Calculated bulk modulus and shear modulus of crystals of space group Fm-3m that contain hydrogen

Calculations with PBEsol in VASP provided the bulk modulus and shear modulus for the 9 crystals of space group Fm-3m that contain hydrogen in the following table.

| crystal | bulk modulus (GPa) | shear modulus (GPa) |
|---|---|---|
| Ca2RuH6 | 61.1 | 44 |
| Rb2MgZnH6 | 42.0 | 32 |
| LaH3 | 85.7 | 30 |
| Ba2RuH6 | 45.2 | 21 |
| Na2ZnHgH6 | 52.0 | 17 |
| Na2PtH6 | 25.4 | 17 |
| K2PtH6 | 17.9 | 10 |
| Rb2PtH6 | 16.1 | 8 |
| Cs2PtH6 | 14.3 | 6 |

There is a tendency for the bulk modulus to be higher where the shear modulus is higher. Compared with Na2ZnHgH6, Rb2MgZnH6 has the higher shear modulus (32 GPa against 17 GPa), but its bulk modulus, 42.0 GPa, is lower than the 52.0 GPa of Na2ZnHgH6. Of all entries, LaH3 has the highest bulk modulus (85.7 GPa) and Cs2PtH6 the lowest (14.3 GPa).